**Computed shear modulus, transverse speed of sound, longitudinal speed of sound and density for a set of crystals of space group P-3m1 that contain oxygen**

The table contains 9 crystals of space group P-3m1 that contain oxygen. For each crystal it shows the shear modulus, transverse speed of sound, longitudinal speed of sound and density, calculated with MACE-MPA-0 in MACE.

| crystal | shear modulus (GPa) | transverse speed of sound (km/s) | longitudinal speed of sound (km/s) | density (g/cm³) |
|---|---|---|---|---|
| Ba3Nb2SnO9 | 38 | 2.545 | 4.8 | 5.9 |
| ScFeAu2O4 | 41 | 2.208 | 4.7 | 8.5 |
| ScNiAu2O4 | 45 | 2.245 | 4.4 | 8.8 |
| BaSr2Nb3O9 | 74 | 3.534 | 6.7 | 5.9 |
| Ca2MgO3 | 75 | 4.737 | 8.0 | 3.4 |
| Al3Ga4InO12 | 75 | 3.792 | 7.4 | 5.2 |
| HfTi2Pb3O9 | 77 | 2.974 | 5.2 | 8.7 |
| Sr3Ti2SnO9 | 96 | 4.212 | 7.3 | 5.4 |
| Hf2NbO6 | 101 | 3.293 | 6.6 | 9.3 |

Of all crystals in the table, Hf2NbO6 has the highest density and Ca2MgO3 the lowest. The table shows a tendency for the longitudinal speed of sound to decrease as the density increases. Some crystals do not fit this tendency. Compare Hf2NbO6 and ScFeAu2O4. Hf2NbO6 has the higher density, 9.3 g/cm³ against 8.5 g/cm³. Its longitudinal speed of sound, however, is higher: 6.6 km/s against 4.7 km/s.